# Elastic constant C33, Debye temperature, elastic constant C44 and maximum zone-centre phonon frequency without LO shift for a set of crystals of space group R-3m

The elastic constant C33, Debye temperature, elastic constant C44 and maximum zone-centre phonon frequency without LO shift of 12 crystals of space group R-3m were computed with UPET 0.3.1, using PET-OMAD-S, and are shown in the following table.

| crystal | C33 (GPa) | elastic Debye temperature (K) | C44 (GPa) | max. phonon at Γ, no LO shift (cm⁻¹) |
|---|---|---|---|---|
| Li4AgCl5 | 69 | 310 | 15.87 | 395 |
| Ca2PI | 51 | 267 | 19.06 | 252 |
| In2TeS | 68 | 189 | 20.87 | 144 |
| YTlTe2 | 54 | 177 | 27.87 | 176 |
| Bi4Te3 | 50 | 139 | 31.16 | 130 |
| Zn7Te6Se | 87 | 224 | 35.17 | 153 |
| Cd4TeS3 | 108 | 255 | 35.72 | 249 |
| Al4CuPt | 185 | 348 | 39.74 | 292 |
| TiCu | 222 | 295 | 47.42 | 234 |
| Y6ScAlN8 | 327 | 613 | 117.79 | 605 |
| Hf2Ti2VN5 | 407 | 609 | 190.81 | 606 |
| Zr3Hf4N7 | 384 | 530 | 194.32 | 566 |

The highest Debye temperature in the table belongs to Y6ScAlN8, at 613 K. The lowest belongs to Bi4Te3, at 139 K. There is a tendency for the Debye temperature to be higher when the maximum zone-centre phonon frequency without LO shift is higher. One exception is Li4AgCl5. Its maximum zone-centre phonon frequency without LO shift is higher than that of Al4CuPt (395 cm⁻¹ against 292 cm⁻¹), and still its Debye temperature, at 310 K, is lower than that of Al4CuPt, at 348 K. The mean Debye temperature is 584 K for the 3 crystals that contain nitrogen and 245 K for all others.